The table lists the substitution energy and density of states near the Fermi level of 16 point defects in crystals that contain carbon, as calculated with r2SCAN in GPAW.

| crystal | crystal structure | defect | substitution energy (eV) | DOS within 0.4 eV of the Fermi level (states/eV per atom) |
|---|---|---|---|---|
| Si4GeC3 | P-43m | P-doped, cell of 32 atoms | -2.58 | 0.040 |
| Nb2AlC | P6_3/mmc | Zn-doped, cell of 32 atoms | 0.70 | 0.356 |
| V2AlC | P6_3/mmc | Zn-doped, cell of 32 atoms | 0.62 | 0.541 |
| HfNbC2 | R-3m | Mo-doped, cell of 28 atoms | 1.51 | 0.304 |
| TiC | rock salt | W-doped, cell of 32 atoms | 1.07 | 0.186 |
| Nb2SnC | P6_3/mmc | P-doped, cell of 32 atoms | 0.65 | 0.482 |
| Si2GeSnC2 | I-4m2 | Bi-doped, cell of 30 atoms | 2.46 | 0.107 |
| Si4Ge2SnC3 | P3m1 | As-doped, cell of 30 atoms | 1.23 | 0.165 |
| NbSi2C3 | P3m1 | P-doped, cell of 24 atoms | -0.02 | 0.282 |
| SiGe2C | P-4m2 | Al-doped, cell of 32 atoms | -0.54 | 0.112 |
| MoSiC2 | P3m1 | Al-doped, cell of 32 atoms | 0.43 | 0.405 |
| TaNbCN | P3m1 | P-doped, cell of 36 atoms | 0.48 | 0.495 |
| Si3C | R3m | As-doped, cell of 28 atoms | 1.13 | 0.134 |
| Si2GeC | Pmm2 | N-doped, cell of 32 atoms | 0.34 | 0.193 |
| Nb2VCN2 | P-6m2 | Bi-doped, cell of 24 atoms | 7.30 | 0.454 |
| Zr6CN5 | P2/m | P-doped, cell of 24 atoms | 2.94 | 0.305 |

Of all entries, Zn-doped V2AlC has the highest density of states near the Fermi level, at 0.541 states/eV per atom, while P-doped Si4GeC3 has the lowest, at 0.040 states/eV per atom. No consistent trend of the density of states near the Fermi level with the substitution energy could be identified in the table. A mean density of states near the Fermi level of 0.123 states/eV per atom is found for the 5 crystals that contain germanium, compared with 0.359 states/eV per atom for the rest. Only neutral defects are treated, and the energies are stated for exchange of atoms with the pure elements.